The table lists band gaps for 16 crystals that contain iodine, calculated with PBE+D3 in Quantum ESPRESSO. Before these calculations, all structures were relaxed with PBE+D3(BJ). The mean atomic mass depends only on the formula of a crystal and is therefore not part of the calculated results.

\begin{tabular}{lrr}
\hline
crystal & band gap (eV) & mean atomic mass (u) \\
\hline
GeBi2I2 (R-3m) & 0.0 & 148.9 \\
Bi2IBr (Cm) & 0.4 & 156.2 \\
LaIO (P4/nmm) & 3.3 & 93.9 \\
La2PI2 (P-3m1) & 0.0 & 112.5 \\
SbI3 (R-3) & 2.0 & 125.6 \\
AgIO4 (I-42m) & 0.0 & 49.8 \\
Cd2AsI (R3m) & 0.0 & 106.7 \\
CdGeI4 (Pm) & 1.8 & 115.4 \\
BiI3 (R-3) & 2.4 & 147.4 \\
BiSbI6 (R3) & 2.1 & 136.5 \\
BiSI (Pnma) & 1.7 & 122.6 \\
CdI2 (R-3m) & 2.2 & 122.1 \\
MgPb3I8 (P2/m) & 2.4 & 138.4 \\
Mg2IBr3 (P3m1) & 3.0 & 69.2 \\
BiSbI6 (R-3) & 2.1 & 136.5 \\
BiIO (P4/nmm) & 1.6 & 117.3 \\
\hline
\end{tabular}

Sorting the crystals by band gap does not bring any clear order into their mean atomic masses.